### Mean nearest-neighbour distance, density and formation energy for a set of crystals that contain selenium

For 11 crystals that contain selenium we calculated the mean nearest-neighbour distance, density and formation energy with PET-OMAD-S, using UPET, and collected the results in the table below.

```
crystal        structure  mean nearest-neighbour distance (Å)  density (g/cm³)  formation energy (eV/atom)
Ge4Te3Se             R3m                               2.7174             6.13                      -0.127
Pd2TeSe2S           P2_1                               2.3670             6.43                      -0.267
Pd4Te5Se3           P3m1                               2.6131             8.19                      -0.332
Zn2Hg2TeSe3           Pm                               2.5152             6.94                      -0.365
Ga2Se3              R-3c                               2.5304             5.87                      -0.398
In2Se3              R-3c                               2.6931             6.09                      -0.461
MgZnCd4Te4Se2       P3m1                               2.6759             5.43                      -0.532
Cd6TeSe2S3          P31m                               2.5680             5.35                      -0.548
AlTlSeS              R3m                               2.6609             6.55                      -0.746
ZnAl2Se4            Aem2                               2.3925             4.38                      -0.780
Mg3Se2S             Imm2                               2.4906             2.92                      -1.278
```

Across the table, a higher density tends to go with a higher formation energy. AlTlSeS and Ga2Se3 go against this tendency. AlTlSeS has the higher density of the two (6.55 g/cm³ against 5.87 g/cm³), yet its formation energy (-0.746 eV/atom) is lower than that of Ga2Se3 (-0.398 eV/atom). Of the crystals listed, Pd4Te5Se3 has the highest density (8.19 g/cm³) and Mg3Se2S the lowest (2.92 g/cm³). Averaging the density over the 6 crystals that contain tellurium gives 6.41 g/cm³. The same average over the other crystals gives 5.16 g/cm³. A nearly equal density does not mean a similar formation energy. Pd2TeSe2S has 6.43 g/cm³ and -0.267 eV/atom, AlTlSeS has 6.55 g/cm³ and -0.746 eV/atom.